Films with (11-20) faces: surface energy and minimum direct gap

Calculation setup: PBEsol, code GPAW. The table gives surface energy and minimum direct gap for 11 films with (11-20) faces.

```
crystal           crystal structure    film  surface energy (J/m²)  minimum direct gap (eV)
Al2InAsP2(11-20)               P3m1   4.0 Å                  0.659                    2.083
YHSe(11-20)                   P-6m2   3.8 Å                  0.989                    0.868
Ag2BrCl(11-20)                 R-3m   7.9 Å                  0.339                    0.950
Zn2TeS(11-20)                  P3m1   8.1 Å                  0.224                    1.990
BaTiSe3(11-20)                 P3m1   6.8 Å                 -0.017                    1.296
LiNbS3(11-20)                   R-3  12.3 Å                  0.366                    1.035
Y2ScAlO6(11-20)                 R-3   8.2 Å                  1.248                    3.744
Na3LiS4(11-20)                P-6m2  10.8 Å                  0.371                    1.118
ZnSiN2(11-20)                  P3m1   7.6 Å                  1.231                    1.125
AgHF2(11-20)                   R-3m   9.2 Å                  0.191                    1.700
Si3PbC4(11-20)                 P3m1   8.1 Å                  1.292                    0.272
```

- Knowing the surface energy of a crystal here tells you little about its minimum direct gap.
- The surface energy of Y2ScAlO6(11-20) (1.248 J/m²) is close to that of ZnSiN2(11-20) (1.231 J/m²). Their minimum direct gap values, 3.744 eV and 1.125 eV, are not.
- Surface energy ranges from -0.017 J/m² for BaTiSe3(11-20) to 1.292 J/m² for Si3PbC4(11-20).
- The 3 crystals that contain sulfur have a mean surface energy of 0.320 J/m², the rest a mean of 0.742 J/m².